A table of Sommerfeld coefficient and quasiparticle mass enhancement for crystals of space group F-43m

The table below collects the Sommerfeld coefficient and quasiparticle mass enhancement for 12 crystals of space group F-43m, computed with PBEsol+DMFT in w2dynamics. For the structures, we used ones already relaxed with r2SCAN, a separate method from the one used here. The calculations assume a paramagnet at 600 K.

```
crystal	Sommerfeld coefficient γ (mJ/(K²·mol of atoms))	mass enhancement
VMnGaNi	3.60	1.51
ZrNi4Cu	2.10	1.50
TiNbCo4	6.15	1.43
ZrInNi4	3.07	1.42
LiCoIrSi	0.87	1.27
BaSrTiNbO6	0.85	1.24
TiCu4Ag	2.53	1.15
TiTaIrMo	0.63	1.06
TiCu4Pt	0.68	1.05
TiIrWMo	1.79	1.05
Li2AlRh	0.77	1.04
ScInPdPt	1.09	1.01
```

There's a trend here: go to a larger Sommerfeld coefficient and the quasiparticle mass enhancement tends to be larger too. One exception is ScInPdPt against TiTaIrMo: ScInPdPt has the larger Sommerfeld coefficient (1.09 mJ/(K²·mol of atoms) against 0.63 mJ/(K²·mol of atoms)), yet its quasiparticle mass enhancement is smaller, 1.01 against 1.06. Split the table into the 3 crystals that contain nickel and the others, and the mean quasiparticle mass enhancement is 1.48 for the first group and 1.14 for the second.